**Calculated densities of states near the Fermi level of crystals that contain phosphorus**

This table presents the densities of states near the Fermi level of 8 crystals that contain phosphorus. The values were computed with PBE using GPAW. The atomic positions and cell shapes had been optimized beforehand with rev-vdW-DF2. The mean atomic mass is not a result of the calculations but follows directly from the chemical formula.

```
crystal      structure  mean atomic mass (u)  DOS within 0.2 eV of the Fermi level (states/eV per atom)
Mn2As3P2Cl3       P31m                  50.3                                                       0.16
Al2B2PN3          Pmm2                  18.6                                                       0.16
AlPN2             Pmma                  21.5                                                       0.26
Ga4P             P-43m                  62.0                                                       0.36
CoPS3             C2/m                  37.2                                                       0.40
NbPF             P-6m2                  47.6                                                       0.42
CrPI               R3m                  70.0                                                       0.60
CrPI             P-6m2                  70.0                                                       0.65
```

As a rule, those crystals whose density of states near the Fermi level is higher also have a mean atomic mass that is higher. An exception is CoPS3 compared with Mn2As3P2Cl3. Its density of states near the Fermi level is higher: 0.40 states/eV per atom versus 0.16 states/eV per atom. Its mean atomic mass is lower: 37.2 u versus 50.3 u. A further counterexample is provided by NbPF and Ga4P. Although the density of states near the Fermi level of NbPF is higher (0.42 states/eV per atom against 0.36 states/eV per atom), its mean atomic mass is lower, at 47.6 u as opposed to 62.0 u for Ga4P.